**Comparison of maximum atomic spin moment and volume per atom across crystals of space group Pbam**

The table below lists the maximum atomic spin moment and volume per atom of 11 crystals of space group Pbam, as calculated with PBE in VASP. No calculation is needed for the mean atomic mass, which is determined by the formula of each crystal.

```
crystal,max. spin moment of an atom (μB),mean atomic mass (u),volume per atom (Å³)
Sc5Mn2Cd4,3.0,71,20.65
Mn5SiGe2,2.5,56,12.41
YVB3C,0.4,31,9.64
ScFeB4,0.0,24,8.63
Fe5Sn2As,2.4,74,14.41
YMnB3C,1.0,31,9.21
Ca3Ni2Pd2Bi8,0.0,141,25.77
Ca5Ni2Sb6,0.0,81,28.20
Fe5SiGe2,1.9,57,11.62
Zn2Ni2RhC2,0.0,54,11.91
ScCoB4,0.0,25,8.65
```

No clear relation between the maximum atomic spin moment and the mean atomic mass can be seen in this table. The 3 crystals that contain manganese have a mean maximum atomic spin moment of 2.2 μB, whereas the mean for the others is 0.6 μB.